### Computed longitudinal speed of sound, elastic constant C44 and minimum optical phonon frequency, crystals of space group I-4m2

Calculated longitudinal speed of sound, elastic constant C44 and minimum optical phonon frequency for 7 crystals of space group I-4m2 are tabulated here. Method: PBEsol, program: VASP.

```json
[
  {"crystal": "TiSiO4", "longitudinal speed of sound (km/s)": 9.4, "C44 (GPa)": 86, "min. optical phonon at Γ (cm⁻¹)": 247.19},
  {"crystal": "Li2ScInO4", "longitudinal speed of sound (km/s)": 6.4, "C44 (GPa)": 79, "min. optical phonon at Γ (cm⁻¹)": 129.87},
  {"crystal": "TiNiRuSi2", "longitudinal speed of sound (km/s)": 6.8, "C44 (GPa)": 61, "min. optical phonon at Γ (cm⁻¹)": 137.58},
  {"crystal": "Si5Sn", "longitudinal speed of sound (km/s)": 6.8, "C44 (GPa)": 61, "min. optical phonon at Γ (cm⁻¹)": 80.20},
  {"crystal": "Ga2In3P5", "longitudinal speed of sound (km/s)": 5.2, "C44 (GPa)": 49, "min. optical phonon at Γ (cm⁻¹)": 52.55},
  {"crystal": "Zn5TeSe2S2", "longitudinal speed of sound (km/s)": 4.5, "C44 (GPa)": 38, "min. optical phonon at Γ (cm⁻¹)": 45.29},
  {"crystal": "Mg3Te2S", "longitudinal speed of sound (km/s)": 4.2, "C44 (GPa)": 18, "min. optical phonon at Γ (cm⁻¹)": 45.42}
]
```

The elastic constant C44 ranges from 18 GPa for Mg3Te2S to 86 GPa for TiSiO4. The elastic constant C44 and the minimum optical phonon frequency tend to rise together, with some exceptions. Li2ScInO4 and TiNiRuSi2 run against this: Li2ScInO4 has the higher elastic constant C44 (79 GPa against 61 GPa), yet its minimum optical phonon frequency is lower, 129.87 cm⁻¹ against 137.58 cm⁻¹. Mean elastic constant C44: 69 GPa for the 3 crystals that contain silicon, 46 GPa for the rest. Calculations like these leave open whether each crystal can be made. A few have never existed outside of paper.